## Crystals of space group P4_2/mmc: maximum zone-centre phonon frequency without LO shift and lattice parameter a

In this exercise we examine 7 crystals of space group P4_2/mmc. The table reports their maximum zone-centre phonon frequency without LO shift and lattice parameter a, each calculated with PBEsol as implemented in SIESTA 5.4.2.

| crystal | max. phonon at Γ, no LO shift (cm⁻¹) | a (Å) |
|---|---|---|
| CuSe | 269.3 | 3.630 |
| CuS | 367.3 | 3.435 |
| PtS | 481.2 | 3.462 |
| CuO | 547.7 | 2.890 |
| PdO | 601.7 | 3.033 |
| PtO | 638.1 | 3.089 |
| NiO | 665.4 | 2.779 |

Of the crystals in the table, NiO has the highest maximum zone-centre phonon frequency without LO shift, at 665.4 cm⁻¹, and CuSe the lowest, at 269.3 cm⁻¹. The lattice parameter a and the maximum zone-centre phonon frequency without LO shift tend to move in opposite directions: where the lattice parameter a is larger, the maximum zone-centre phonon frequency without LO shift is mostly lower. One exception is PtO. Its lattice parameter a of 3.089 Å exceeds the 2.890 Å of CuO, while its maximum zone-centre phonon frequency without LO shift, at 638.1 cm⁻¹, is higher than that of CuO, at 547.7 cm⁻¹. Along NiO 665.4 cm⁻¹, PdO 601.7 cm⁻¹, PtO 638.1 cm⁻¹, where one element is replaced by the next one down its group, the maximum zone-centre phonon frequency without LO shift follows no steady direction.